On the distance to the site's neighbours and density of states near the Fermi level of point defects in crystals that contain sulfur

Below are the distance to the site's neighbours and density of states near the Fermi level of 12 point defects in crystals that contain sulfur. All values were calculated with PBE+D3(BJ) in VASP.

<table>
<tr><th>crystal</th><th>crystal structure</th><th>defect</th><th>mean distance to neighbours (Å)</th><th>DOS within 0.4 eV of the Fermi level (states/eV per atom)</th></tr>
<tr><td>ZrSnSe2S2</td><td>P2/m</td><td>25% Cl, +3% biaxial strain in the (100) plane</td><td>2.7855</td><td>0.205</td></tr>
<tr><td>Hf2Te2SeS</td><td>P3m1</td><td>P-doped, cell of 24 atoms</td><td>2.5171</td><td>0.218</td></tr>
<tr><td>NbMoS4</td><td>P-6m2</td><td>Cl-doped, cell of 24 atoms</td><td>2.5317</td><td>0.280</td></tr>
<tr><td>VMoSe2S2</td><td>P-6m2</td><td>25% Cl</td><td>2.4121</td><td>0.281</td></tr>
<tr><td>VMo3S8</td><td>Pmm2</td><td>Re-doped, cell of 24 atoms</td><td>2.3892</td><td>0.283</td></tr>
<tr><td>Nb2CS2</td><td>R-3m</td><td>12.5% Ta</td><td>2.3440</td><td>0.285</td></tr>
<tr><td>TiSeS</td><td>P3m1</td><td>Te-doped, cell of 27 atoms</td><td>2.7582</td><td>0.302</td></tr>
<tr><td>PtTeS</td><td>P3m1</td><td>I-doped, cell of 27 atoms</td><td>2.6960</td><td>0.317</td></tr>
<tr><td>ReMoSeS3</td><td>Pm</td><td>16.7% Cl</td><td>2.7261</td><td>0.399</td></tr>
<tr><td>Pt3Se5S</td><td>P3m1</td><td>20% Cl</td><td>2.6056</td><td>0.437</td></tr>
<tr><td>NbSbS4</td><td>P3m1</td><td>Mo-doped, cell of 24 atoms</td><td>2.4913</td><td>0.477</td></tr>
<tr><td>Zr2TeS3</td><td>P3m1</td><td>16.7% P, +3% biaxial strain in the (0001) plane</td><td>2.5692</td><td>0.523</td></tr>
</table>

The density of states near the Fermi level ranged from 0.205 states/eV per atom for ZrSnSe2S2 with 25% Cl to 0.523 states/eV per atom for Zr2TeS3 with 16.7% P. The values showed no evident connection between density of states near the Fermi level and distance to the site's neighbours.